For 9 point defects in crystals that contain iron, the density of states near the Fermi level, outward shift of the neighbours and maximum atomic spin moment were calculated with PBE, using the unnamed code, and the results are collected in the table.

```
crystal   crystal structure                                      defect  DOS within 0.4 eV of the Fermi level (states/eV per atom)  mean outward shift of neighbours (Å)  max. spin moment of an atom (μB)
FePt3                P4/mmm                Fe vacancy, cell of 31 atoms                                                       0.96                                -0.014                             3.368
FePd                   R-3m                Pd vacancy, cell of 31 atoms                                                       1.01                                -0.051                             2.984
Fe6Co5Ni               Pmmm  Co vacancy (site 2 of 3), cell of 23 atoms                                                       0.81                                -0.103                             2.837
Fe4Co                  I4/m         Fe-on-Co antisite, cell of 25 atoms                                                       0.75                                 0.006                             2.532
Fe                   I4/mmm                Fe vacancy, cell of 31 atoms                                                       1.26                                -0.017                             2.029
HfFe2           cubic Laves         Hf-on-Fe antisite, cell of 24 atoms                                                       0.84                                 0.067                             1.865
FeB                    Pnma                Fe vacancy, cell of 31 atoms                                                       0.73                                -0.040                             1.502
Fe2O3                  R-3c                Fe vacancy, cell of 39 atoms                                                       0.74                                 0.088                             1.153
FeTe2                  Pnnm                Fe vacancy, cell of 23 atoms                                                       0.49                                 0.037                             0.125
```

As a rule, where the maximum atomic spin moment is larger, the density of states near the Fermi level is higher too. Compare the Fe vacancy in FePt3 with the Fe vacancy in Fe: although the Fe vacancy in FePt3 has the larger maximum atomic spin moment, 3.368 μB as opposed to 2.029 μB, its density of states near the Fermi level (0.96 states/eV per atom) is lower than that of the Fe vacancy in Fe (1.26 states/eV per atom). Another case of this kind involves the Fe-on-Co antisite in Fe4Co and the Hf-on-Fe antisite in HfFe2. Although the Fe-on-Co antisite in Fe4Co has the larger maximum atomic spin moment of the two, 2.532 μB compared with 1.865 μB, its density of states near the Fermi level of 0.75 states/eV per atom is lower than the value of 0.84 states/eV per atom found for the Hf-on-Fe antisite in HfFe2. The highest density of states near the Fermi level in this set belongs to the Fe vacancy in Fe (1.26 states/eV per atom) and the lowest to the Fe vacancy in FeTe2 (0.49 states/eV per atom).